The Young's modulus, formation energy and elastic constant C44 of 12 crystals that contain nitrogen fill the table below. None of these numbers is measured. UPET computes them all with PET-OMAD-S.

```
crystal	structure	Young's modulus (GPa)	formation energy (eV/atom)	C44 (GPa)
ZnSiN2	P-6m2	199	-0.157	135
W5MoN6	P3m1	238	-0.256	78
AlGa2In3N6	P3m1	178	-0.372	56
B2PN	P-4m2	440	-0.382	229
Al4PN3	P-43m	187	-0.984	99
TaNb2CN2	P-6m2	433	-1.032	155
TiNb2CN2	P3m1	360	-1.216	172
Ta4NbVN6	P-6	428	-1.265	193
TaNbN2	P321	412	-1.311	187
TiTaN2	P-6	383	-1.487	165
YSc2GaN4	R3m	234	-1.505	80
Zr5MoN6	P-6m2	330	-1.653	125
```

B2PN has the highest Young's modulus in the table, 440 GPa, while AlGa2In3N6 has the lowest, 178 GPa. Where the Young's modulus is higher, the elastic constant C44 tends to be higher too.

The trend does not hold for W5MoN6 and ZnSiN2. The Young's modulus of W5MoN6 (238 GPa) exceeds that of ZnSiN2 (199 GPa), while the elastic constant C44 of W5MoN6 (78 GPa) is lower than the 135 GPa of ZnSiN2. B2PN and TaNb2CN2 have nearly the same Young's modulus, 440 GPa and 433 GPa, but clearly different elastic constants C44, 229 GPa and 155 GPa. Among the crystals, 4 contain tantalum. Their mean Young's modulus is 414 GPa, against 271 GPa for all the others.

Whether every one of these crystals can be made is a question such calculations leave open. Some exist only on paper.